## Mean nearest-neighbour distance and density for crystals of space group I4mm: calculated values

The table below lists mean nearest-neighbour distance and density for 7 crystals of space group I4mm, all calculated with AM05 in SIESTA.

\begin{tabular}{lrr}
\hline
crystal & mean nearest-neighbour distance (Å) & density (g/cm³) \\
\hline
LaGa3Pt & 2.626 & 9.16 \\
MgGa3Pt & 2.594 & 8.05 \\
LaAl3Cu & 2.584 & 4.91 \\
HfWS5 & 2.271 & 3.67 \\
Li2TlCuO2 & 2.049 & 6.87 \\
KLi2CuO2 & 2.011 & 3.10 \\
NaLi2CuO2 & 1.942 & 3.07 \\
\hline
\end{tabular}

The mean nearest-neighbour distance and the density move in the same direction for most of these crystals, with a larger mean nearest-neighbour distance generally meaning a higher density. The tendency does not hold for LaAl3Cu and Li2TlCuO2. The mean nearest-neighbour distance is 2.584 Å for LaAl3Cu and 2.049 Å for Li2TlCuO2, while the density is 4.91 g/cm³ and 6.87 g/cm³ respectively, so the density of LaAl3Cu is lower. The mean nearest-neighbour distance hardly separates MgGa3Pt (2.594 Å) from LaAl3Cu (2.584 Å), while the density does: 8.05 g/cm³ for MgGa3Pt, 4.91 g/cm³ for LaAl3Cu.